The table below gives calculated shear modulus, bulk modulus and minimum direct gap for 10 crystals of space group P-4m2, obtained with r2SCAN as implemented in the unnamed code.

```
crystal      shear modulus (GPa)  bulk modulus (GPa)  minimum direct gap (eV)
LiGa3As2Se2                29.37                52.5                    1.225
CdHgS2                     15.76                59.5                    0.621
Zn2SeS                     32.68                71.5                    2.166
Ga3AlAs4                   47.01                73.4                    1.288
Si3Sn                      52.53                78.1                    0.685
Al3CuP2Se2                 39.34                81.0                    1.214
AlGa3P4                    56.13                88.5                    1.914
Al3CuP2S2                  43.44                89.0                    1.520
Y2O3                       47.94               117.7                    2.081
Ti2Pt2SiGe                 72.37               173.3                    1.093
```

Sorting by minimum direct gap does not bring the values of bulk modulus into any recognisable order. Across the set, minimum direct gap ranges from 0.621 eV for CdHgS2 to 2.166 eV for Zn2SeS.